The table below lists the elastic constant C33 and lattice parameter a of 11 crystals of space group P-3m1 that contain nitrogen, all calculated with SevenNet-l3i5 in SevenNet 0.13.0.

| crystal | C33 (GPa) | a (Å) |
|---|---|---|
| TiMoN2 | 582.95 | 2.913 |
| Zr2TaC2N | 403.88 | 3.257 |
| CrMoN2 | 675.05 | 2.853 |
| HfMo2N3 | 659.32 | 2.954 |
| HfWN2 | 633.20 | 2.913 |
| HfMoN2 | 633.58 | 2.990 |
| TaMo2N3 | 381.09 | 3.228 |
| TiNb5N6 | 345.63 | 3.080 |
| HfCrN2 | 339.97 | 3.017 |
| Hf4Al2CN | 227.08 | 3.267 |
| Ti2NbN3 | 415.01 | 3.040 |

The elastic constant C33 spans from 227.08 GPa for Hf4Al2CN up to 675.05 GPa for CrMoN2. There is a general tendency for the elastic constant C33 to be lower where the lattice parameter a is larger, with some exceptions. This does not hold for Zr2TaC2N and HfCrN2: the lattice parameter a of Zr2TaC2N is larger (3.257 Å compared with 3.017 Å), but its elastic constant C33 is higher, 403.88 GPa against 339.97 GPa. A further case that does not fit is HfMoN2 compared with TiMoN2: even with the larger lattice parameter a of the two, 2.990 Å against 2.913 Å, HfMoN2 shows a higher elastic constant C33 of 633.58 GPa, while TiMoN2 sits at 582.95 GPa. Taking only the 5 crystals that contain molybdenum, the average elastic constant C33 is 586.40 GPa, compared with 394.13 GPa for those that do not.